Table of crystals that contain scandium with their minimum direct gaps

Below you'll find minimum direct gaps for 11 crystals that contain scandium. These are calculated values (G0W0@PBE, run in VASP). The structures themselves come from an earlier relaxation with PBEsol, not with the method used here. The mean atomic mass column comes straight from the formula, not from the calculations.

```json
[
  {"crystal": "YSc2InN4", "structure": "P4mm", "minimum direct gap (eV)": 1.14, "mean atomic mass (u)": 44},
  {"crystal": "ScGaIn2N4", "structure": "Cm", "minimum direct gap (eV)": 1.70, "mean atomic mass (u)": 50},
  {"crystal": "ScBN2", "structure": "Pmn2_1", "minimum direct gap (eV)": 1.82, "mean atomic mass (u)": 21},
  {"crystal": "ScAlInN3", "structure": "I4mm", "minimum direct gap (eV)": 2.09, "mean atomic mass (u)": 38},
  {"crystal": "YScInN3", "structure": "P3m1", "minimum direct gap (eV)": 2.88, "mean atomic mass (u)": 48},
  {"crystal": "ScBiO3", "structure": "P6_3/mmc", "minimum direct gap (eV)": 2.97, "mean atomic mass (u)": 60},
  {"crystal": "Sc2SeO2", "structure": "I4/mmm", "minimum direct gap (eV)": 3.50, "mean atomic mass (u)": 40},
  {"crystal": "ScGaB2N4", "structure": "P-42m", "minimum direct gap (eV)": 3.78, "mean atomic mass (u)": 24},
  {"crystal": "ScAgO2", "structure": "P6_3/mmc", "minimum direct gap (eV)": 4.07, "mean atomic mass (u)": 46},
  {"crystal": "ScTaO4", "structure": "I-4m2", "minimum direct gap (eV)": 4.50, "mean atomic mass (u)": 48},
  {"crystal": "Sc2O3", "structure": "R3m", "minimum direct gap (eV)": 5.48, "mean atomic mass (u)": 28}
]
```

I don't see any clear relation between the mean atomic mass and the minimum direct gap in this table.